**Magnesium vacancies: maximum shift of a host atom and outward shift of the neighbours**

Below are the maximum shift of a host atom and outward shift of the neighbours of 15 magnesium vacancies. Each value comes from a SevenNet-0 calculation carried out in SevenNet.

```
crystal    crystal structure                                                                              defect  max. shift of a host atom (Å)  mean outward shift of neighbours (Å)
MgSnP2                 I-42d                                                        Mg vacancy, cell of 31 atoms                           0.35                                 -0.33
Mg4Te3Se                P3m1  Mg vacancy (site 2 of 4), −1% biaxial strain in the (0001) plane, cell of 31 atoms                           0.31                                 -0.27
MgZn2SeS2               P3m1                                                        Mg vacancy, cell of 23 atoms                           0.13                                 -0.10
Mg5Hg3              P6_3/mcm                                          Mg vacancy (8-fold site), cell of 31 atoms                           0.18                                 -0.06
MgGeN2                  P3m1             Mg vacancy, −2.25% biaxial strain in the (0001) plane, cell of 35 atoms                           0.14                                 -0.05
Mg3Sb2                 P-3m1                                          Mg vacancy (7-fold site), cell of 29 atoms                           0.21                                 -0.04
Mg2Ga3Ru                R-3m                                                        Mg vacancy, cell of 23 atoms                           0.18                                 -0.02
CaMgHf2P4             P4/mmm                                                        Mg vacancy, cell of 31 atoms                           0.10                                 -0.01
SrMgSe2                 R-3m              Mg vacancy, −1.5% biaxial strain in the (0001) plane, cell of 27 atoms                           0.12                                  0.11
Mg2Si           antifluorite                                                        Mg vacancy, cell of 47 atoms                           0.19                                  0.12
Mg4ZnCdO6                 Pm                                          Mg vacancy (site 2 of 4), cell of 23 atoms                           0.19                                  0.14
MgHf2ZnO6                 R3                                                        Mg vacancy, cell of 39 atoms                           0.24                                  0.20
Mg2Hf3O8              P6_3mc                                          Mg vacancy (4-fold site), cell of 25 atoms                           0.23                                  0.21
RbMgF3      cubic perovskite                                                        Mg vacancy, cell of 34 atoms                           0.27                                  0.26
MgZnO2                 P-4m2                                                        Mg vacancy, cell of 63 atoms                           0.28                                  0.28
```

Sorting the crystals by outward shift of the neighbours leaves their maximum shift of a host atom without any recognisable pattern. Among these crystals, the Mg vacancy in CaMgHf2P4 has the smallest maximum shift of a host atom, 0.10 Å, and the Mg vacancy in MgSnP2 the largest, 0.35 Å.